**Volumes per atom for a set of crystals of two elements**

We calculated the volumes per atom of 14 crystals of two elements with HSE06 in the unnamed code and give the results in the table. The column for mean atomic mass is taken from the formula alone.

```
crystal     structure  mean atomic mass (u)  volume per atom (Å³)
WC        zinc blende                  97.9                  12.7
MgH2         fluorite                   8.8                   8.8
Na2S     antifluorite                  26.0                  23.0
TiSe2       CdI2 type                  68.6                  21.7
PbS         NiAs type                 119.6                  27.0
InSb      zinc blende                 118.3                  35.3
NaH       zinc blende                  12.0                  17.5
SnTe2            R-3m                 124.6                  31.7
HgTe      zinc blende                 164.1                  35.6
SrTe      zinc blende                 107.6                  51.7
InP       zinc blende                  72.9                  25.7
SnO         CsCl type                  67.4                  14.8
SiC       zinc blende                  20.0                  10.3
SrTe        rock salt                 107.6                  37.7
```

Of the crystals in the table, SrTe (zinc blende) has the largest volume per atom, 51.7 Å³, and MgH2 the smallest, 8.8 Å³. Crystals with a larger volume per atom mostly have a higher mean atomic mass as well, though not in every case. Compare Na2S and WC: the volume per atom is 23.0 Å³ for Na2S and 12.7 Å³ for WC, while the mean atomic mass is 26.0 u and 97.9 u. So here the larger volume per atom goes with the lower mean atomic mass. Split by whether they contain tellurium, the crystals give mean volumes per atom of 39.2 Å³ (the 4 that do) and 19.7 Å³ (the rest).